## Point defects in crystals that contain tin: change in volume per atom, distance to the site's neighbours and maximum gap near the Fermi level

The table below lists the change in volume per atom, distance to the site's neighbours and maximum gap near the Fermi level of 16 point defects in crystals that contain tin, all calculated with PBEsol in the unnamed plane-wave code.

\begin{tabular}{lrrrrr}
\hline
crystal & crystal structure & defect & change in volume (\%) & mean distance to neighbours (Å) & max. gap near the Fermi level (eV) \\
\hline
MgSnO3 & R-3 & Si-doped, cell of 40 atoms & -2.56 & 1.85 & 2.802 \\
BeSnAs2 & I-42d & Al-doped, cell of 32 atoms & -1.54 & 2.47 & 0.602 \\
ZrHfGeSnO8 & I-4 & Al-doped, cell of 48 atoms & -1.19 & 1.84 & 3.482 \\
Si3SnC4 & P3m1 & Ga-doped, −1.5\% biaxial strain in the (0001) plane, cell of 32 atoms & -0.44 & 1.99 & 0.927 \\
CdAg2SnSe2S2 & Fmm2 & 25\% Zn & -0.37 & 2.41 & 0.621 \\
NiSnF6 & R-3 & In-doped, cell of 32 atoms & -0.17 & 2.08 & 1.079 \\
Si3GeSn2N8 & Pm & In-doped, cell of 28 atoms & -0.05 & 2.06 & 1.987 \\
Sn3N4 & P31c & C-doped, cell of 28 atoms & 0.51 & 2.10 & 0.327 \\
BaZr2SnO6 & Pmm2 & Al-doped, cell of 40 atoms & 0.66 & 1.84 & 2.711 \\
AlAgSnTe4 & I-4 & Si-doped, cell of 35 atoms & 0.70 & 2.54 & 0.270 \\
ZnSnO3 & R-3 & Nb-doped, cell of 40 atoms & 0.73 & 2.01 & 1.580 \\
GeSn4Te5 & I4 & Pb-doped, cell of 40 atoms & 1.11 & 3.16 & 0.301 \\
Si2Ge3SnN8 & R3m & Al-doped, cell of 28 atoms & 1.13 & 2.01 & 1.985 \\
BaSn2PbO6 & Amm2 & 8.33\% F & 5.24 & 2.27 & 0.539 \\
SnSiO4 & I-4 & Bi-doped, cell of 30 atoms & 6.37 & 2.10 & 1.855 \\
SnO2 & rutile & 12.5\% As & 15.68 & 2.38 & 0.365 \\
\hline
\end{tabular}

The distance to the site's neighbours and the maximum gap near the Fermi level tend to move in opposite directions: a larger distance to the site's neighbours mostly goes with a smaller maximum gap near the Fermi level. One case running against this is CdAg2SnSe2S2 with 25% Zn, whose distance to the site's neighbours (2.41 Å) exceeds that of C-doped Sn3N4 (2.10 Å) while its maximum gap near the Fermi level (0.621 eV) is larger than that of C-doped Sn3N4 (0.327 eV). The distance to the site's neighbours hardly separates In-doped Si3GeSn2N8 (2.06 Å) from C-doped Sn3N4 (2.10 Å). The maximum gap near the Fermi level, by contrast, does: 1.987 eV against 0.327 eV.